### Formation energy, maximum zone-centre phonon frequency without LO shift and mean nearest-neighbour distance for a set of crystals of three elements

This entry collects calculated values of the formation energy, maximum zone-centre phonon frequency without LO shift and mean nearest-neighbour distance for 12 crystals of three elements. All calculations were carried out in the unnamed plane-wave code at the PBEsol level.

| crystal | formation energy (eV/atom) | max. phonon at Γ, no LO shift (cm⁻¹) | mean nearest-neighbour distance (Å) |
|---|---|---|---|
| Ac2ZnHg (Heusler) | -0.3699 | 89.63 | 3.387 |
| Zr6ZnSb2 (P-62m) | -0.5832 | 252.53 | 2.836 |
| CdSn5S6 (C2/m) | -0.4725 | 228.27 | 2.769 |
| TaCuIr2 (P4/mmm) | -0.4019 | 206.59 | 2.679 |
| CuPtMo2 (P4mm) | 0.0286 | 242.84 | 2.621 |
| In3As2P (Pmm2) | -0.1936 | 315.15 | 2.587 |
| NiCu2Ag (P4/mmm) | 0.1357 | 247.78 | 2.584 |
| ScVSi4 (F222) | -0.4741 | 470.38 | 2.537 |
| Th2SeN2 (I4/mmm) | -1.9533 | 569.26 | 2.532 |
| Ga5Sb2As3 (Imm2) | -0.2180 | 256.46 | 2.484 |
| Lu4PN3 (Pm-3m) | -1.5493 | 443.99 | 2.458 |
| ScAl3C3 (P-6m2) | 0.2704 | 715.35 | 2.012 |

In general, a higher maximum zone-centre phonon frequency without LO shift goes together with a smaller mean nearest-neighbour distance in this set, although the relation is not strict. An exception is Zr6ZnSb2 compared with TaCuIr2: its maximum zone-centre phonon frequency without LO shift is higher, 252.53 cm⁻¹ against 206.59 cm⁻¹, yet its mean nearest-neighbour distance, 2.836 Å, is larger than the 2.679 Å of TaCuIr2. At the upper end of the maximum zone-centre phonon frequency without LO shift values stands ScAl3C3, with 715.35 cm⁻¹. At the lower end stands Ac2ZnHg, with 89.63 cm⁻¹.